## Calculated maximum zone-centre phonon frequency without LO shift, formation energy and minimum optical phonon frequency of crystals that contain hafnium

Listed below are 14 crystals that contain hafnium with their maximum zone-centre phonon frequency without LO shift, formation energy and minimum optical phonon frequency. All values were calculated with PBE in VASP 6.6.1.

| crystal | max. phonon at Γ, no LO shift (cm⁻¹) | formation energy (eV/atom) | min. optical phonon at Γ (cm⁻¹) |
|---|---|---|---|
| HfPbSO2 (P4/mmm) | 466.2 | -2.0196 | -144.58 |
| HfSi (Pnma) | 394.3 | -0.8162 | 106.30 |
| Ca2ZrHfO6 (Fm-3m) | 872.5 | -3.2070 | -228.81 |
| ZrHfO4 (Cmmm) | 763.4 | -3.4792 | 106.49 |
| HfV2 (cubic Laves) | 256.4 | 0.0305 | -78.80 |
| ZrHfTi2O8 (I-4) | 751.1 | -3.2618 | 128.82 |
| BaCaHf2O6 (Pmm2) | 752.6 | -3.3527 | 71.30 |
| HfTiO4 (Cmmm) | 776.6 | -3.2628 | -191.30 |
| HfTiS4 (Cmmm) | 396.1 | -1.2919 | -68.42 |
| Mg4HfSiO8 (C2/m) | 716.9 | -2.8321 | 105.18 |
| Hf3CN2 (P-3m1) | 595.6 | -1.5519 | 97.96 |
| HfPbO4 (P-4m2) | 606.6 | -2.1373 | 68.48 |
| CaHfAl2O6 (R32) | 761.6 | -3.0660 | -201.44 |
| HfSiO4 (F-43m) | 1055.4 | -3.0919 | 51.91 |

The formation energy and the maximum zone-centre phonon frequency without LO shift broadly run in opposite directions: the crystals with a higher formation energy mostly have a lower maximum zone-centre phonon frequency without LO shift. Against this tendency, HfSiO4 has a higher formation energy than BaCaHf2O6 (-3.0919 eV/atom against -3.3527 eV/atom) and still a higher maximum zone-centre phonon frequency without LO shift (1055.4 cm⁻¹ against 752.6 cm⁻¹). The formation energy is highest for HfV2 (0.0305 eV/atom) and lowest for ZrHfO4 (-3.4792 eV/atom).

In the phonon table, imaginary frequencies have been written as negative values. When one of these is found, the structure cannot be regarded as stable in its present form.